We calculated the linear thermal expansion coefficient at 300 K, bulk modulus and heat capacity at 300 K of 7 crystals of space group Cm with PBEsol, using VASP. The results are shown in the table below.

```
crystal       linear thermal expansion at 300 K (×10⁻⁶/K)  bulk modulus (GPa)  isobaric heat capacity at 300 K (J/(K·mol of atoms))
Sc3GaN4                                              4.13                 157                                                    19
Ba2AlGaSi2H2                                        12.01                  53                                                    19
MgZn3O4                                              3.59                 139                                                    20
Mg4Te3Se                                             3.21                  38                                                    23
MgCd3Te4                                             3.42                  40                                                    24
Cd4Te3Se                                             3.51                  43                                                    24
Na2In2Se3S                                          20.09                  44                                                    25
```

In this table, a higher bulk modulus mostly comes with a larger linear thermal expansion coefficient at 300 K. We should read this as a tendency, since not every pair of crystals follows it. We can see an exception when we compare Sc3GaN4 with Na2In2Se3S. Sc3GaN4 has the higher bulk modulus (157 GPa against 44 GPa), and yet its linear thermal expansion coefficient at 300 K of 4.13 ×10⁻⁶/K is smaller than the 20.09 ×10⁻⁶/K of Na2In2Se3S.

Taking the mean bulk modulus over the 3 crystals that contain tellurium gives 40 GPa. For the remaining crystals, the mean is 98 GPa. The crystal with the highest bulk modulus is Sc3GaN4 (157 GPa), and the one with the lowest bulk modulus is Mg4Te3Se (38 GPa).